## Results for crystals of two elements: c-axis phonon-limited resistivity at 300 K and basal-plane Drude plasma energy

The table below lists the c-axis phonon-limited resistivity at 300 K and basal-plane Drude plasma energy of 13 crystals of two elements, all calculated with PBEsol in the unnamed plane-wave code.

```
crystal  structure  c-axis phonon-limited resistivity at 300 K (μΩ cm)  basal-plane Drude plasma energy (eV)
Ag2Au         R-3m                                                 2.9                                  8.80
NbW2         P-3m1                                                 3.7                                  7.82
HfB2        P6/mmm                                                 5.6                                  4.82
Nb2Mo3      I4/mmm                                                 5.6                                  7.55
Al5Ag       P4/mmm                                                 8.4                                 10.57
Cu3Ge       I4/mmm                                                 9.7                                  7.48
Ag3Sn       I4/mmm                                                11.5                                  7.25
NiRu        P4/nmm                                                12.2                                  7.39
Hf2Pd       I4/mmm                                                17.1                                  4.77
NbPd3       I4/mmm                                                18.4                                  4.81
BaMg4       I4/mmm                                                31.0                                  5.18
Zr2S      P6_3/mmc                                                36.5                                  2.53
CuIr2       I4/mcm                                                37.7                                  2.77
```

- On the whole, the c-axis phonon-limited resistivity at 300 K and the basal-plane Drude plasma energy move in opposite directions: a higher c-axis phonon-limited resistivity at 300 K tends to come with a lower basal-plane Drude plasma energy.
- NiRu and HfB2 go the other way. Although the c-axis phonon-limited resistivity at 300 K of NiRu (12.2 μΩ cm) is higher than that of HfB2 (5.6 μΩ cm), the basal-plane Drude plasma energy of NiRu (7.39 eV) is higher than that of HfB2 (4.82 eV).
- Al5Ag and NbW2 are a further case. With a c-axis phonon-limited resistivity at 300 K of 8.4 μΩ cm against 3.7 μΩ cm, Al5Ag has the higher c-axis phonon-limited resistivity at 300 K, and still its basal-plane Drude plasma energy is higher: 10.57 eV for Al5Ag, 7.82 eV for NbW2.
- In terms of basal-plane Drude plasma energy, Zr2S sits at the low end with 2.53 eV and Al5Ag at the high end with 10.57 eV.